### Crystals of two elements: mean nearest-neighbour distance and formation energy

This table contains calculated mean nearest-neighbour distance and formation energy for 13 crystals of two elements. Method: r2SCAN-L. Program: VASP 6.6.1. The mean atomic mass follows directly from the formula of each crystal and is not a result of the calculations.

```
crystal           mean nearest-neighbour distance (Å)  formation energy (eV/atom)  mean atomic mass (u)
Ga4C3 (R-3m)                                     2.01                      0.4258                    45
PtW3 (Pm-3n)                                     2.59                      0.0729                   187
Mo3Sn (Pm-3n)                                    2.63                      0.0717                   102
Ag3Sn (Imm2)                                     2.95                      0.0610                   111
AuBi (NiAs type)                                 2.92                     -0.0086                   203
RuGe2 (I4/mcm)                                   2.56                     -0.0659                    82
RuSn2 (I4/mcm)                                   2.81                     -0.0815                   113
GeSe2 (P3_121)                                   2.39                     -0.1943                    77
VGa (P4/mmm)                                     2.64                     -0.1977                    60
AlAu2 (I4/mmm)                                   2.75                     -0.2319                   140
Ta3Rh (Pm-3n)                                    2.66                     -0.3086                   161
Ga2Ru (P4/mmm)                                   2.55                     -0.3094                    80
GeS2 (P4_12_12)                                  2.22                     -0.3383                    46
```

Across the table, the formation energy ranges from -0.3383 eV/atom for GeS2 to 0.4258 eV/atom for Ga4C3. In this set, the formation energy shows no clear dependence on the mean atomic mass.